# Mean nearest-neighbour distance and density of states near the Fermi level computed for films that contain lutetium

Here are 15 films that contain lutetium. For each I give the mean nearest-neighbour distance and density of states near the Fermi level as I calculated them at the PBEsol level with VASP.

```
crystal          crystal structure                     film  mean nearest-neighbour distance (Å)  DOS within 0.2 eV of the Fermi level (states/eV per atom)
LuTiN2(110)                 P4/mmm                    8.9 Å                               2.1336                                                       0.23
Lu2BiP(11-20)                 R-3m                    8.0 Å                               2.7497                                                       0.30
CeLu2Hf3N6(110)                  –   7 Å, Lu at the surface                               2.2611                                                       0.36
Lu2ZrB6(11-20)                   –  10 Å, Zr at the surface                               2.0318                                                       0.43
Lu2YB6(11-20)                    –   10 Å, Y at the surface                               2.0248                                                       0.44
Lu3Sn2Se5(110)                   –  10 Å, Sn at the surface                               2.7780                                                       0.48
LuTe(10-10)              NiAs type                   10.4 Å                               2.9186                                                       0.56
LuInCu2(110)               Heusler                    6.8 Å                               2.7344                                                       0.59
LuAl3(0001)               P6_3/mmc                    9.2 Å                               2.8255                                                       0.64
LuYPCl(11-20)                  R3m                    5.9 Å                               2.6585                                                       0.65
LuSe(110)                        –  10 Å, Lu at the surface                               2.7361                                                       0.74
LuNi4As2(001)             P4_2/mnm                    7.4 Å                               2.3846                                                       0.90
LuZrHf2(11-20)               P-6m2                    9.7 Å                               3.0346                                                       1.10
Lu2YMg3(11-20)                   –   10 Å, Y at the surface                               3.2118                                                       1.47
Lu2Mg3Sc(11-20)                  –  10 Å, Sc at the surface                               3.1429                                                       1.59
```

- Of all the crystals here, Lu2Mg3Sc(11-20) has the highest density of states near the Fermi level, 1.59 states/eV per atom, and LuTiN2(110) the lowest density of states near the Fermi level, 0.23 states/eV per atom.
- Where the density of states near the Fermi level is higher, the mean nearest-neighbour distance is mostly larger as well.
- LuNi4As2(001) and Lu3Sn2Se5(110) don't fit the trend. Although LuNi4As2(001) has the higher density of states near the Fermi level (0.90 states/eV per atom versus 0.48 states/eV per atom), its mean nearest-neighbour distance is smaller: 2.3846 Å against 2.7780 Å.